### Computed change in volume per atom, distance to the site's neighbours and maximum gap near the Fermi level, point defects in crystals that contain nitrogen

This table collects change in volume per atom, distance to the site's neighbours and maximum gap near the Fermi level for 10 point defects in crystals that contain nitrogen, all obtained from r2SCAN+D3(BJ)-ATM calculations in the unnamed code.

```json
[
  {"crystal": "Sc3InN4", "crystal structure": "P4/mmm", "defect": "Cd-doped, cell of 32 atoms", "change in volume (%)": 0.297, "mean distance to neighbours (Å)": 2.3439, "max. gap near the Fermi level (eV)": 0.3},
  {"crystal": "YAl3In2N6", "crystal structure": "P3m1", "defect": "O-doped, cell of 48 atoms", "change in volume (%)": -0.382, "mean distance to neighbours (Å)": 2.2687, "max. gap near the Fermi level (eV)": 1.4},
  {"crystal": "SiN2", "crystal structure": "Pa-3", "defect": "Nb-doped, cell of 48 atoms", "change in volume (%)": 3.055, "mean distance to neighbours (Å)": 2.0762, "max. gap near the Fermi level (eV)": 1.8},
  {"crystal": "CuPN2", "crystal structure": "I-42d", "defect": "As-doped, cell of 40 atoms", "change in volume (%)": 1.478, "mean distance to neighbours (Å)": 1.7853, "max. gap near the Fermi level (eV)": 2.1},
  {"crystal": "GaN", "crystal structure": "wurtzite", "defect": "2.78% Re", "change in volume (%)": 0.620, "mean distance to neighbours (Å)": 2.0207, "max. gap near the Fermi level (eV)": 2.4},
  {"crystal": "CsCSN", "crystal structure": "Pnma", "defect": "12.5% Sb", "change in volume (%)": 2.999, "mean distance to neighbours (Å)": 2.0739, "max. gap near the Fermi level (eV)": 2.5},
  {"crystal": "Si3N4", "crystal structure": "P31c", "defect": "Te-doped, cell of 28 atoms", "change in volume (%)": 4.999, "mean distance to neighbours (Å)": 2.0497, "max. gap near the Fermi level (eV)": 2.5},
  {"crystal": "Mg2PN3", "crystal structure": "Cmc2_1", "defect": "Se-doped, cell of 36 atoms", "change in volume (%)": 6.950, "mean distance to neighbours (Å)": 2.2220, "max. gap near the Fermi level (eV)": 2.6},
  {"crystal": "CN", "crystal structure": "Pnnm", "defect": "Ga-doped, cell of 64 atoms", "change in volume (%)": 3.403, "mean distance to neighbours (Å)": 1.7758, "max. gap near the Fermi level (eV)": 2.9},
  {"crystal": "Si2N2O", "crystal structure": "Cmc2_1", "defect": "H-doped, cell of 60 atoms", "change in volume (%)": 0.774, "mean distance to neighbours (Å)": 1.7110, "max. gap near the Fermi level (eV)": 3.1}
]
```

Of all entries, H-doped Si2N2O has the largest maximum gap near the Fermi level (3.1 eV). The smallest belongs to Cd-doped Sc3InN4 (0.3 eV). As a rule, the distance to the site's neighbours is smaller for the crystals whose maximum gap near the Fermi level is larger. Se-doped Mg2PN3 departs from the tendency relative to As-doped CuPN2: a larger maximum gap near the Fermi level (2.6 eV against 2.1 eV) with a larger distance to the site's neighbours (2.2220 Å against 1.7853 Å).